**Computed band gap, mean nearest-neighbour distance and lattice parameter c in a set of crystals of space group Cc that contain phosphorus**

The table below lists band gap, mean nearest-neighbour distance and lattice parameter c for 11 crystals of space group Cc that contain phosphorus, calculated with PBEsol in the unnamed code.

```
crystal     band gap (eV)  mean nearest-neighbour distance (Å)  c (Å)
CdPbAsP             0.000                               2.5843  7.404
In3AsP2             0.238                               2.5590  7.281
CdSnAsP             0.000                               2.5535  7.230
GaIn2AsP2           0.494                               2.4392  7.067
SiGe5P8             0.162                               2.3010  7.047
ZnSnAsP             0.325                               2.4216  7.030
AlGaInAs2P          0.899                               2.4293  6.994
Ga2InAsP2           0.839                               2.4062  6.889
Al3AsP2             1.380                               2.3815  6.779
Ga3AsP2             1.322                               2.3681  6.746
MnFeP2              0.000                               2.2214  6.490
```

The lattice parameter c ranges from 6.490 Å for MnFeP2 to 7.404 Å for CdPbAsP. The data show that a larger lattice parameter c is usually found alongside a larger mean nearest-neighbour distance. Ga2InAsP2 and SiGe5P8 do not follow the tendency. The mean nearest-neighbour distance is 2.4062 Å for Ga2InAsP2 and 2.3010 Å for SiGe5P8, so larger for Ga2InAsP2, while the lattice parameter c of Ga2InAsP2 (6.889 Å) is smaller than that of SiGe5P8 (7.047 Å).

Not all of these crystals are known to be obtainable. Such calculations cannot decide this, and some exist only in calculation.